Each row holds one of 15 crystals that contain sodium, together with its effective electron mass, band gap and effective hole mass. The values come from r2SCAN calculations run in GPAW 26.7.0. Before these calculations, the crystal structures had been relaxed with PBEsol.

| crystal | electron mass (mₑ) | band gap (eV) | hole mass (mₑ) |
|---|---|---|---|
| Na2BiSbO6 (R3) | 0.640 | 1.09 | 4.350 |
| Na2NbBiO6 (R3) | 0.434 | 1.63 | 3.554 |
| NaLuC4 (Cm) | 0.819 | 2.52 | 3.452 |
| Na2SnTeO6 (R-3) | 0.484 | 1.77 | 3.313 |
| RbNaO (P4/nmm) | 0.422 | 1.33 | 2.994 |
| KNa2BiF6 (Fm-3m) | 1.421 | 3.79 | 1.839 |
| Na8Se3S (Pm-3m) | 0.275 | 2.76 | 0.921 |
| Na2HgSiTeSe3 (Cm) | 0.177 | 0.96 | 0.852 |
| Na2Zn2SeC (P4mm) | 0.146 | 0.90 | 0.801 |
| Na2LiAlH6 (Fm-3m) | 0.532 | 3.33 | 0.637 |
| NaLuS2 (R-3m) | 0.500 | 2.63 | 0.520 |
| NaGaSe2 (I-42d) | 0.240 | 2.41 | 0.519 |
| NaGaTe2 (I-42d) | 0.243 | 2.01 | 0.418 |
| NaLiHgTe2 (P-4m2) | 0.118 | 0.81 | 0.301 |
| BaNaAs (P-6m2) | 0.111 | 0.46 | 0.132 |

- As a tendency, effective electron mass and effective hole mass rise together. Entries with a larger effective electron mass generally show a larger effective hole mass.
- For KNa2BiF6 and Na2NbBiO6 the tendency is reversed: effective electron mass 1.421 mₑ against 0.434 mₑ, effective hole mass 1.839 mₑ against 3.554 mₑ, so KNa2BiF6 has the larger effective electron mass but the smaller effective hole mass.
- In the comparison of Na2LiAlH6 with RbNaO, the tendency breaks down as well. The effective electron mass is larger for Na2LiAlH6 (0.532 mₑ) than for RbNaO (0.422 mₑ), but the effective hole mass of Na2LiAlH6, 0.637 mₑ, is smaller than the 2.994 mₑ found for RbNaO.
- A mean effective hole mass of 3.553 mₑ is found for the 4 crystals that contain oxygen, and one of 0.945 mₑ for all others.
- Of all entries, Na2BiSbO6 has the largest effective hole mass (4.350 mₑ) and BaNaAs the smallest (0.132 mₑ).